# Net spin moment per atom and maximum atomic orbital moment across crystals that contain copper

This data set contains 14 crystals that contain copper. For each, VASP 6.6.1 with PBEsol+SOC provides the calculated net spin moment per atom and maximum atomic orbital moment. The calculations start from structures already relaxed with PBEsol.

```
crystal               structure  net moment per atom (μB)  max. orbital moment of an atom (μB)
Gd2CuO4                  I4/mmm                       2.0                                 0.02
FeCu                     P4/mmm                       1.3                                 0.05
GdYCuO4                    Cmcm                       1.0                                 0.02
SmCuO3         cubic perovskite                       1.0                                 1.76
Nd2CuO4                  I4/mmm                       0.8                                 2.17
CoCu                  CsCl type                       0.7                                 0.09
CoCuPdPt                   Pmmm                       0.6                                 0.17
MnCu2SnS4                   I-4                       0.6                                 0.00
NdCuO3         cubic perovskite                       0.6                                 2.57
AlGaCo2Cu2Ru2              P4mm                       0.4                                 0.07
AlCoCuRu                   P4mm                       0.4                                 0.07
Ce2CuO4                  I4/mmm                       0.2                                 0.41
NiCu                      P-3m1                       0.2                                 0.03
Mg2CuHg3O6                 C2/m                       0.1                                 0.07
```

Knowing the maximum atomic orbital moment of a crystal here tells little about its net spin moment per atom. At 2.0 μB, the net spin moment per atom of Gd2CuO4 is the largest in the table. Mg2CuHg3O6 sits at the other end with 0.1 μB. These results describe crystals that may or may not be made in practice, and some of them exist only on paper.